# Computed mean nearest-neighbour distance and band gap of films that contain aluminium

This table gives calculated values of the mean nearest-neighbour distance and band gap for 7 films that contain aluminium. The calculations used LDA and were carried out in GPAW.

| crystal | crystal structure | film | mean nearest-neighbour distance (Å) | band gap (eV) |
|---|---|---|---|---|
| NaAlSi(100) | P4/nmm | 6.1 Å | 2.675 | 0.0 |
| AlRu(001) | P2_13 | 7.1 Å | 2.458 | 0.0 |
| Al2Ru(110) | antifluorite | 6.1 Å | 2.451 | 0.0 |
| Al5Co2(100) | C2/m | 11.1 Å | 2.412 | 0.0 |
| Al2GaP3(010) | Imm2 | 17.5 Å | 2.340 | 1.0 |
| AlBAs2(11-20) | R3m | 9.1 Å | 2.132 | 0.3 |
| InAlN2(110) | I-42d | 8.2 Å | 1.900 | 1.0 |

The mean nearest-neighbour distance and the band gap vary largely in opposite directions: a larger mean nearest-neighbour distance usually coincides with a smaller band gap. Al2GaP3(010) and AlBAs2(11-20) do not follow the tendency. The mean nearest-neighbour distance is 2.340 Å for Al2GaP3(010) and 2.132 Å for AlBAs2(11-20), so larger for Al2GaP3(010), while the band gap of Al2GaP3(010) (1.0 eV) is larger than that of AlBAs2(11-20) (0.3 eV). Among the crystals in the table, NaAlSi(100) has the largest mean nearest-neighbour distance, at 2.675 Å, and InAlN2(110) has the smallest mean nearest-neighbour distance, at 1.900 Å.